**Computed values for crystals that contain tellurium: mean nearest-neighbour distance, elastic constant C13 and minimum direct gap**

The following table gathers 15 crystals that contain tellurium. For each of them, the mean nearest-neighbour distance, elastic constant C13 and minimum direct gap were obtained by calculation with rVV10 in the unnamed plane-wave code.

<table>
<tr><th>crystal</th><th>structure</th><th>mean nearest-neighbour distance (Å)</th><th>C13 (GPa)</th><th>minimum direct gap (eV)</th></tr>
<tr><td>TeCO</td><td>R3m</td><td>1.430</td><td>2.8</td><td>2.70</td></tr>
<tr><td>Ga2TeSe</td><td>R3m</td><td>2.551</td><td>13.2</td><td>0.34</td></tr>
<tr><td>WMoTe2Se2</td><td>P-6m2</td><td>2.671</td><td>14.2</td><td>0.68</td></tr>
<tr><td>WMoTe4</td><td>P-3m1</td><td>2.767</td><td>14.3</td><td>0.82</td></tr>
<tr><td>W3MoTe8</td><td>P-6m2</td><td>2.767</td><td>14.4</td><td>0.80</td></tr>
<tr><td>Sc2TeSe2</td><td>R3m</td><td>2.765</td><td>15.2</td><td>1.07</td></tr>
<tr><td>SiSbTe3</td><td>R-3</td><td>2.638</td><td>15.8</td><td>0.26</td></tr>
<tr><td>Y2Ge2Te5</td><td>P-3m1</td><td>3.032</td><td>19.8</td><td>0.91</td></tr>
<tr><td>Sb2TeSe2</td><td>R3m</td><td>2.967</td><td>24.9</td><td>0.28</td></tr>
<tr><td>GeBi2Sb2Te7</td><td>P-3m1</td><td>3.100</td><td>24.9</td><td>0.27</td></tr>
<tr><td>GeBi3SbTe7</td><td>P3m1</td><td>3.106</td><td>25.1</td><td>0.32</td></tr>
<tr><td>PbBi2Te2S2</td><td>R-3m</td><td>3.049</td><td>25.2</td><td>0.28</td></tr>
<tr><td>PbAs2Te2S2</td><td>R-3m</td><td>2.861</td><td>25.5</td><td>0.36</td></tr>
<tr><td>BiSbTeSe2</td><td>R3m</td><td>2.966</td><td>25.9</td><td>0.30</td></tr>
<tr><td>PbAs2Te2Se2</td><td>R-3m</td><td>2.918</td><td>27.2</td><td>0.17</td></tr>
</table>

As a broad tendency, the crystals with the larger mean nearest-neighbour distance are also those with the higher elastic constant C13, but the tendency admits exceptions. The tendency does not hold for GeBi2Sb2Te7 and PbAs2Te2Se2. Here the crystal with the larger mean nearest-neighbour distance, GeBi2Sb2Te7 (3.100 Å against 2.918 Å), has the lower elastic constant C13: 24.9 GPa against 27.2 GPa.

Of all the crystals in the table, PbAs2Te2Se2 has the highest elastic constant C13, 27.2 GPa, and TeCO the lowest, 2.8 GPa. The 3 crystals that contain lead have a mean elastic constant C13 of 26.0 GPa, the others one of 17.5 GPa.